### On the formation energy, maximum zone-centre phonon frequency without LO shift and mean nearest-neighbour distance of crystals that contain beryllium

The following table gives the formation energy, maximum zone-centre phonon frequency without LO shift and mean nearest-neighbour distance of 12 crystals that contain beryllium. Every value in it was calculated with PBE in Quantum ESPRESSO.

| crystal | formation energy (eV/atom) | max. phonon at Γ, no LO shift (cm⁻¹) | mean nearest-neighbour distance (Å) |
|---|---|---|---|
| BeF2 (P3_121) | -3.258 | 848.0 | 1.564 |
| BePdF6 (R-3) | -1.843 | 570.6 | 1.793 |
| ScBe2N2Cl (P-6m2) | -1.109 | 817.0 | 1.947 |
| Li2Be2CS (P4mm) | -0.441 | 701.0 | 2.082 |
| ZnBeCdS3 (P3m1) | -0.739 | 583.9 | 2.263 |
| BeCdSi2P4 (I-4) | -0.264 | 511.1 | 2.275 |
| BeCdSeS (P3m1) | -0.579 | 504.6 | 2.310 |
| Li2Be2GeS (P4mm) | -0.409 | 524.5 | 2.391 |
| BeBi3PS4 (P-43m) | -0.191 | 603.3 | 2.428 |
| LiBeAs (P4/nmm) | -0.489 | 555.2 | 2.443 |
| BeTe (wurtzite) | -0.359 | 495.2 | 2.450 |
| LiBeBi (P6_3/mmc) | 0.022 | 498.0 | 2.690 |

The maximum zone-centre phonon frequency without LO shift ranges from 495.2 cm⁻¹ for BeTe up to 848.0 cm⁻¹ for BeF2. Where the maximum zone-centre phonon frequency without LO shift is higher, the mean nearest-neighbour distance is mostly smaller. Compare BeBi3PS4 and BeCdSi2P4. The maximum zone-centre phonon frequency without LO shift is 603.3 cm⁻¹ for BeBi3PS4 and 511.1 cm⁻¹ for BeCdSi2P4, the mean nearest-neighbour distance 2.428 Å and 2.275 Å. Here the crystal with the higher maximum zone-centre phonon frequency without LO shift has the larger mean nearest-neighbour distance, contrary to the trend.

Whether all of these crystals can actually be made is not something these calculations reveal, and some are known only on paper.